Crystals that contain aluminium, calculated phonon-limited resistivity at 300 K and electron mean free path at 300 K

Below are 15 crystals that contain aluminium with their phonon-limited resistivity at 300 K and electron mean free path at 300 K. Each value was computed in the unnamed code at the r2SCAN level.

```
crystal,structure,resistivity from phonons at 300 K (μΩ cm),electron mean free path at 300 K (nm)
Ti3Al,Pmmn,76,3
TiAl2,Cmcm,34,5
NbAlC2,R-3m,40,5
TiAlCuAg,P4mm,17,7
Hf2AlSi2,Immm,23,7
ZrTa3Al2C2,P3m1,22,8
TiNb2AlC2,P6_3/mmc,21,10
HfAl3,Cu3Au type,8,11
NbAl5Ni4,P4/mmm,12,12
Al2Ru,P4/mmm,8,14
AlMoC2,P-6m2,11,15
AlCu2Ru,F-43m,8,17
Al4Ni5Cu,P4/mmm,7,18
Al2NiCu,Heusler,5,22
AlAg7,Fm-3m,5,24
```

In most cases, where the electron mean free path at 300 K is longer, the phonon-limited resistivity at 300 K is lower. The trend fails for AlMoC2 against HfAl3. Electron mean free path at 300 K: 15 nm and 11 nm. Phonon-limited resistivity at 300 K: 11 μΩ cm and 8 μΩ cm. The phonon-limited resistivity at 300 K of AlMoC2 is higher despite the longer electron mean free path at 300 K. Of all entries, AlAg7 shows the longest electron mean free path at 300 K, 24 nm. At the other end is Ti3Al, with 3 nm.